# Computed density of states near the Fermi level and maximum atomic spin moment for a set of point defects in crystals that contain palladium

For each of 12 point defects in crystals that contain palladium, the density of states near the Fermi level and maximum atomic spin moment given in the table were obtained from PBE calculations carried out with VASP 6.6.1.

| crystal | crystal structure | defect | DOS within 0.4 eV of the Fermi level (states/eV per atom) | max. spin moment of an atom (μB) |
|---|---|---|---|---|
| CrPdO2 | R-3m | C interstitial, cell of 29 atoms | 0.341 | 2.75 |
| MnZnPd4 | P2_1/m | Pd vacancy (next to 1 Mn, 8 Pd and 4 Zn), cell of 23 atoms | 0.429 | 4.01 |
| MnPdAs | P-62m | As vacancy (next to 3 Mn and 6 Pd), cell of 26 atoms | 0.513 | 3.92 |
| GdPd2P2 | I4/mmm | Pt-doped, cell of 25 atoms | 0.548 | 6.72 |
| Fe5CoNi2Pd2 | P2/m | Ni-on-Pd antisite, cell of 30 atoms | 0.868 | 2.85 |
| Fe2Ni2PdPt3 | Cmmm | Fe-on-Ni antisite, cell of 32 atoms | 0.933 | 3.17 |
| FePd | R-3m | 12.5% Ag | 0.957 | 2.91 |
| FeCoPd2 | Pmmm | Ga-doped, cell of 32 atoms | 0.996 | 3.05 |
| CoPd | R-3m | Co vacancy, cell of 31 atoms | 1.264 | 1.94 |
| Ni2Pd | CdI2 type | Pd-on-Ni antisite, cell of 27 atoms | 1.469 | 0.78 |
| Ni3Pd2 | I4/mmm | Pd-on-Ni antisite (next to 4 Ni and 8 Pd), cell of 25 atoms | 1.486 | 0.78 |
| Ni3Pd | Cu3Au type | 8.33% Au | 1.505 | 0.75 |

With a maximum atomic spin moment of 6.72 μB, Pt-doped GdPd2P2 stands at the top of the set. Ni3Pd with 8.33% Au stands at the bottom, with 0.75 μB. On the whole, a larger maximum atomic spin moment is accompanied by a lower density of states near the Fermi level.

An exception is the Fe-on-Ni antisite in Fe2Ni2PdPt3. Its maximum atomic spin moment (3.17 μB) is larger than that of the C interstitial in CrPdO2 (2.75 μB), yet its density of states near the Fermi level, 0.933 states/eV per atom, is higher than the 0.341 states/eV per atom of the C interstitial in CrPdO2. Of the crystals in the table, 5 contain nickel. Their maximum atomic spin moment averages 1.67 μB, against 3.61 μB for the others.